Below are calculated density of states near the Fermi level and defect formation energy for 6 point defects in crystals that contain nickel. The values come from PBEsol calculations run in VASP.

```
crystal	crystal structure	defect	DOS within 0.4 eV of the Fermi level (states/eV per atom)	defect formation energy (eV)
NiPdP	P-62m	C interstitial, cell of 28 atoms	0.5	4.161
TiNiSi4	R-3m	Ti vacancy, cell of 23 atoms	0.3	2.702
TaCo3Ni3Mo	Amm2	Ta-on-Co antisite (site 1 of 2), cell of 32 atoms	0.8	1.474
NiSe	NiAs type	Se vacancy, cell of 31 atoms	0.7	0.901
FeNi	WC type	Ni-on-Fe antisite, cell of 36 atoms	1.0	-0.197
Ti2Ni	antifluorite	Ni-on-Ti antisite, cell of 24 atoms	1.4	-0.403
```

Crystals with a higher defect formation energy tend to have a lower density of states near the Fermi level. The C interstitial in NiPdP and the Ti vacancy in TiNiSi4 do not follow this: the C interstitial in NiPdP has the higher defect formation energy (4.161 eV against 2.702 eV), but its density of states near the Fermi level is higher (0.5 states/eV per atom against 0.3 states/eV per atom).

The defects are neutral, and their energies are for atoms exchanged with the pure elements.